For 13 crystals of space group P-6m2, SevenNet calculations at the SevenNet-l3i5 level give the shear modulus, elastic constant C44, bulk modulus and volume per atom shown below.

```
crystal    shear modulus (GPa)  C44 (GPa)  bulk modulus (GPa)  volume per atom (Å³)
AlCo6Mo                     65       69.7               210.6                  11.4
Nb3CN2                     153      134.1               309.4                  11.4
Zr3Ta2C5                    47        6.0               243.2                  12.9
Co5CuRu                     71       67.6               197.4                  11.7
Nb2WCN2                     72       39.7               256.1                  11.1
La2HSeSF                    37       34.9                75.5                  19.8
Pd4GePb                     13       12.3               134.7                  16.9
TaMoC2                     154      137.4               280.1                  11.0
EuAl9NiPd                   24       27.5                83.9                  18.2
La2HS2F                     36       33.4                78.5                  19.1
Na2NbZnO4                   15       24.2                62.5                  14.4
Al3Cu3Rh2                   28       15.2               137.1                  14.8
MgTaInC                     33       14.1                97.5                  16.8
```

A higher shear modulus tends to go with a higher bulk modulus. Against this tendency, the shear modulus of La2HSeSF exceeds that of Pd4GePb (37 GPa against 13 GPa), while its bulk modulus is lower: 75.5 GPa against 134.7 GPa. Mean shear modulus: 92 GPa for the 5 crystals that contain carbon, 36 GPa for the rest.